Here we give the band gaps for 7 crystals of four elements. These are calculated values, obtained with LDA in Quantum ESPRESSO 7.5. The crystal structures used here had been relaxed beforehand with PBEsol. The mean atomic mass is not a calculated result. It follows directly from the chemical formula.

| crystal | mean atomic mass (u) | band gap (eV) |
|---|---|---|
| TaW3CN3 (P3m1) | 98.31 | 0.000 |
| MgCdSeS (I2_12_12_1) | 61.94 | 1.570 |
| LaScAl2O6 (Imm2) | 33.38 | 3.668 |
| ZrHf2TiO8 (Cmmm) | 52.01 | 2.581 |
| AlGa2In3As6 (P31m) | 80.03 | 0.000 |
| AlGa2In2P5 (R3m) | 55.09 | 0.745 |
| MgZnCd2Se4 (Amm2) | 78.80 | 0.814 |

Where the band gap is larger, the mean atomic mass is usually lower. The rule does not hold for every pair. Although MgCdSeS has the larger band gap (1.570 eV, compared with 0.745 eV for AlGa2In2P5), its mean atomic mass of 61.94 u is higher than the 55.09 u of AlGa2In2P5.